Table of ionisation energy and band gap for films with (010) faces

Below are the ionisation energy and band gap of 8 films with (010) faces. All values come from HSE06 calculations run in VASP 6.6.1. For the structures, we relied on a prior relaxation with LDA.

```
crystal         crystal structure   film  ionisation energy (eV)  band gap (eV)
Os2P2NCl(010)                  Pc  5.6 Å                     5.4            0.8
BiSeI(010)                   Pnma  6.3 Å                     5.9            1.8
AlIn2As2P(010)                 Cm  6.2 Å                     5.6            1.1
KNO3(010)                    Pnma  7.9 Å                     7.5            4.5
SiSe2O6(010)               P2_1/c  6.5 Å                     7.9            3.8
TiO2(010)                    Pnma  5.5 Å                     8.9            5.2
BaZn2As2(010)                Pnma  8.4 Å                     4.0            1.5
In3As2P(010)                 Imm2  6.3 Å                     5.4            1.1
```

The largest band gap in the table belongs to TiO2(010) (5.2 eV), and the smallest to Os2P2NCl(010) (0.8 eV). As a rule of thumb for this table, the larger the band gap, the higher the ionisation energy, although the trend is not strict.

One exception is BaZn2As2(010) compared with Os2P2NCl(010): BaZn2As2(010) has the larger band gap of the two (1.5 eV against 0.8 eV), yet its ionisation energy is lower (4.0 eV against 5.4 eV). The mean band gap is 4.5 eV for the group of 3 crystals that contain oxygen, against 1.3 eV outside that group.